Listed here are volume per atom, formation energy and density for 14 crystals that contain phosphorus. They were obtained from calculations with MACE at the MACE-MPA-0 level. The mean atomic mass requires no calculation beyond the formula of each crystal.

```
crystal      structure  volume per atom (Å³)  formation energy (eV/atom)  density (g/cm³)  mean atomic mass (u)
Al2GaBP4          Pmm2                18.384                     −0.3446             2.92                 32.30
Al2SbP              Cm                24.692                     −0.3500             3.48                 51.67
LiLaCdP2          Pmmm                20.269                     −0.7425             5.25                 64.04
Ga3AsP2             Cm                21.745                     −0.4062             4.40                 57.67
Ag3PO4           P-43n                14.362                     −1.2058             6.05                 52.32
KMg4As2P        P4/mmm                24.628                     −0.6179             2.67                 39.64
RbPH2O4          I-42d                13.567                     −2.0056             2.79                 22.81
Mn3Fe3SbP2         P-6                12.458                     −0.3146             7.64                 57.34
CsRbP2H4O8          Pm                14.825                     −2.0062             2.89                 25.77
Cu4Sn4AsP3       P-43m                21.502                      0.2995             5.77                 74.74
Ga2AsP            Ima2                22.206                     −0.3867             4.59                 61.34
AlGaAsP         Pmc2_1                22.212                     −0.4682             3.79                 50.65
Al3Ga4As6P       I-4m2                23.099                     −0.4260             4.32                 60.02
Al3Ga5As4P4        R3m                22.154                     −0.4488             4.00                 53.32
```

At the upper end of the density range is Mn3Fe3SbP2 with 7.64 g/cm³. At the lower end is KMg4As2P with 2.67 g/cm³. There is a tendency for the mean atomic mass to be higher in crystals whose density is higher, with some exceptions.

The tendency does not hold for Ag3PO4 compared with Al3Ga4As6P. With a higher density (6.05 g/cm³, against 4.32 g/cm³ for Al3Ga4As6P), Ag3PO4 has a lower mean atomic mass, 52.32 u against 60.02 u. Density is mean atomic mass over volume per atom. The mean atomic mass of Al3Ga4As6P is higher than that of Ag3PO4, but the volume per atom is larger, 23.099 Å³ against 14.362 Å³, and this makes Al3Ga4As6P the less dense crystal. Calculations of this type do not show that all of these crystals can be made. Some have not been made and exist only on paper.